The band gaps shown here for 10 crystals of space group R3m come from PBE calculations run in VASP 6.6.1. The mean atomic mass column comes straight from the chemical formula, not from the calculations.

```
crystal	band gap (eV)	mean atomic mass (u)
Ga3AlAs4	1.30	67
BiSb4	0.00	139
Sn2Sb	0.00	120
Al5N	0.00	25
Si3C	0.00	24
Sc3SbP2	0.00	53
SnTe	0.22	123
NaH	3.26	12
CsCl	5.02	84
Si5C3	0.18	22
```

In this table, the mean atomic mass and the band gap don't seem to be related in any clear way.